Below are electron affinity, ionisation energy and minimum direct gap of 12 films that contain arsenic. None of the values is measured. They were computed in VASP 6.6.1 with revTPSS. All crystal structures come from an earlier relaxation with PBE.

| crystal | crystal structure | film | electron affinity (eV) | ionisation energy (eV) | minimum direct gap (eV) |
|---|---|---|---|---|---|
| AlAs(110) | zinc blende | 22.3 Å | 4.404 | 5.4 | 1.593 |
| AlIn2AsP2(11-20) | P3m1 | 8.3 Å | 3.925 | 5.3 | 1.544 |
| Ga3InAs4(010) | Cm | 8.3 Å | 3.821 | 5.2 | 1.356 |
| Al4SbAs2P(11-20) | R3m | 8.2 Å | 4.254 | 5.2 | 1.265 |
| AlGa2As3(010) | Imm2 | 18.3 Å | 4.184 | 5.1 | 1.198 |
| Al2AsP(11-20) | R3m | 9.9 Å | 4.657 | 5.6 | 1.184 |
| Al3As2N(100) | I-4m2 | 3.8 Å | 3.826 | 5.0 | 1.132 |
| Al5AsP4(100) | I-4 | 17.6 Å | 4.571 | 5.2 | 1.102 |
| Al2SbAs(100) | P-4m2 | 14.8 Å | 4.422 | 4.9 | 1.063 |
| B2SbAs(11-20) | R3m | 7.2 Å | 4.610 | 5.0 | 0.867 |
| CaMg2BiAs(11-20) | – | 10 Å, As at the surface | 3.068 | 3.9 | 0.816 |
| AlGa2Sb2As(100) | Imm2 | 8.6 Å | 4.178 | 4.7 | 0.550 |

No crystal here exceeds AlAs(110) in minimum direct gap, at 1.593 eV. None falls below AlGa2Sb2As(100), at 0.550 eV. The trend is positive. A higher ionisation energy usually comes with a larger minimum direct gap. Not every pair fits. For Al2AsP(11-20), the ionisation energy is 5.6 eV, higher than the 5.2 eV of Ga3InAs4(010). Its minimum direct gap of 1.184 eV is smaller than the 1.356 eV of Ga3InAs4(010). A mean minimum direct gap of 0.936 eV holds for the 4 crystals that contain antimony. The remaining ones average 1.241 eV.